**Mean nearest-neighbour distance, density and formation energy of crystals that contain germanium**

Table lists 12 crystals that contain germanium with mean nearest-neighbour distance, density and formation energy, calculated with PBEsol in VASP 6.6.1. The mean atomic mass column comes from the formula, not from the calculations.

| crystal | mean atomic mass (u) | mean nearest-neighbour distance (Å) | density (g/cm³) | formation energy (eV/atom) |
|---|---|---|---|---|
| GePbBi2Te5 (P1) | 148.4 | 2.95 | 7.47 | -0.164 |
| SiGe2 (P6_3/mmc) | 57.8 | 2.70 | 5.61 | 0.344 |
| Ge2SnS3 (Immm) | 60.0 | 2.68 | 4.84 | -0.313 |
| HfTiGe2 (Cmmm) | 92.9 | 2.63 | 9.13 | -0.530 |
| Ge2TeS (Cm) | 76.2 | 2.59 | 5.55 | -0.161 |
| Ru4Ge3Sn (R3) | 92.6 | 2.49 | 10.36 | -0.217 |
| Pd8Si7Ge (Cm) | 70.0 | 2.44 | 7.91 | -0.607 |
| Pt2SiGe (P2_1) | 122.7 | 2.43 | 13.18 | -0.463 |
| Mg2TiGeO6 (P4/mmm) | 26.5 | 2.00 | 4.19 | -2.222 |
| Hf3GeO8 (C2/m) | 61.3 | 1.97 | 8.78 | -3.123 |
| Si2GeN4 (spinel) | 26.4 | 1.87 | 4.99 | -0.894 |
| SiGeO4 (Pc) | 27.5 | 1.67 | 2.97 | -2.278 |

In most rows a higher formation energy goes with a larger mean nearest-neighbour distance. Counterexample: formation energy of Ge2TeS is higher than that of Ge2SnS3 (-0.161 eV/atom, -0.313 eV/atom), yet the mean nearest-neighbour distance of Ge2TeS is smaller (2.59 Å, 2.68 Å).